This table lists 12 crystals of two elements together with their elastic constant C11, isotopically pure lattice thermal conductivity at 300 K and Young's modulus, each computed with r2SCAN as implemented in VASP.

| crystal | structure | C11 (GPa) | lattice thermal conductivity at 300 K, single isotopes (W/(m K)) | Young's modulus (GPa) |
|---|---|---|---|---|
| TiO2 | I4_1/amd | 371 | 11.5 | 171.02 |
| CdS | wurtzite | 84 | 15.5 | 46.63 |
| AlN | wurtzite | 412 | 336.5 | 331.54 |
| Si7Ge | I-42m | 164 | 68.1 | 164.53 |
| ZrO2 | P4_2/nmc | 378 | 5.4 | 195.84 |
| Si7Sn | I-42m | 150 | 46.4 | 148.12 |
| MoN2 | P6_3/mmc | 546 | 167.6 | 538.98 |
| MgO | rock salt | 321 | 70.3 | 326.58 |
| MgTe | wurtzite | 57 | 17.1 | 35.90 |
| Si7C | I-42m | 202 | 102.4 | 205.54 |
| TeO3 | R-3c | 233 | 62.2 | 261.88 |
| Rb2O | antifluorite | 63 | 2.8 | 28.16 |

Values of the isotopically pure lattice thermal conductivity at 300 K range from 2.8 W/(m K) for Rb2O to 336.5 W/(m K) for AlN. In broad terms, the Young's modulus tends to be higher where the isotopically pure lattice thermal conductivity at 300 K is higher. Comparing Si7Sn with ZrO2 illustrates a departure from the trend. With an isotopically pure lattice thermal conductivity at 300 K of 46.4 W/(m K) against 5.4 W/(m K), Si7Sn might be expected to follow the pattern, yet its Young's modulus of 148.12 GPa is lower than the 195.84 GPa found for ZrO2.